The table lists density of states near the Fermi level, mean nearest-neighbour distance, band gap and Fermi velocity for 8 crystals that contain selenium, calculated with PBE+D4 in CP2K.

```
crystal,structure,DOS within 0.2 eV of the Fermi level (states/eV per atom),mean nearest-neighbour distance (Å),band gap (eV),mean Fermi velocity (×10⁵ m/s)
AuSe,wurtzite,0.71,2.5008,0.000,4.877
CuSe,zinc blende,0.81,2.3628,0.000,5.243
AuSe,NiAs type,0.64,2.7652,0.000,5.436
BiSe3,R3m,0.71,2.9351,0.000,6.103
CuSe,P4_2/mmc,0.35,2.4096,0.000,7.388
GaSe,NiAs type,0.28,2.7452,0.000,8.725
InCdTeSe,P4/mmm,0.23,2.9496,0.000,11.186
TeSe,P4/mmm,0.52,2.9933,0.000,14.751
```

TeSe has the largest mean nearest-neighbour distance, at 2.9933 Å. CuSe (zinc blende) has the smallest, at 2.3628 Å. The data show a tendency for mean nearest-neighbour distance to increase with Fermi velocity: entries with a higher Fermi velocity mostly have a larger mean nearest-neighbour distance. The tendency does not hold for CuSe (P4_2/mmc) compared with AuSe (NiAs type). With Fermi velocity values of 7.388 ×10⁵ m/s and 5.436 ×10⁵ m/s, their mean nearest-neighbour distances are 2.4096 Å and 2.7652 Å, so the mean nearest-neighbour distance of CuSe (P4_2/mmc) is smaller.